For 11 films that contain aluminium I ran PBEsol calculations in Quantum ESPRESSO. The table gives the resulting ionisation energy, minimum direct gap, surface energy and mean nearest-neighbour distance.

| crystal | crystal structure | film | ionisation energy (eV) | minimum direct gap (eV) | surface energy (J/m²) | mean nearest-neighbour distance (Å) |
|---|---|---|---|---|---|---|
| YAlO3(100) | Pnma | 10.7 Å | 6.34 | 3.586 | 1.6 | 1.9436 |
| AlP(110) | zinc blende | 3.9 Å | 6.05 | 2.346 | 0.8 | 2.2907 |
| GaAl3N4(010) | Cm | 4.7 Å | 5.48 | 1.830 | 2.4 | 1.8342 |
| AlBPN(11-20) | P3m1 | 6.3 Å | 5.31 | 1.822 | 1.4 | 1.6917 |
| AlInAs2(100) | Pmn2_1 | 8.3 Å | 5.19 | 1.215 | 0.6 | 2.4881 |
| Al2AsP(11-20) | R3m | 3.9 Å | 5.84 | 2.170 | 0.7 | 2.3276 |
| InAlN2(11-20) | R3m | 9.9 Å | 5.27 | 1.014 | 1.5 | 1.9177 |
| Al4GeO8(001) | C2/m | 7.6 Å | 6.66 | 1.874 | 1.5 | 1.7875 |
| Y2ScAlO6(11-20) | R-3 | 10.9 Å | 6.03 | 3.859 | 1.2 | 1.9723 |
| GaAlN2(11-20) | P3m1 | 9.4 Å | 5.87 | 2.323 | 2.1 | 1.8657 |
| AlIn2Sb3(11-20) | P3m1 | 4.5 Å | 4.92 | 1.331 | 0.4 | 2.7048 |

The minimum direct gap ranges from 1.014 eV for InAlN2(11-20) to 3.859 eV for Y2ScAlO6(11-20). The minimum direct gap and the ionisation energy tend to rise together in this table. Compare Y2ScAlO6(11-20) and Al4GeO8(001). The minimum direct gap of Y2ScAlO6(11-20) is larger (3.859 eV against 1.874 eV), but its ionisation energy, 6.03 eV, is lower than that of Al4GeO8(001), 6.66 eV. Mean minimum direct gap: 3.106 eV for the 3 crystals that contain oxygen, 1.756 eV for the rest.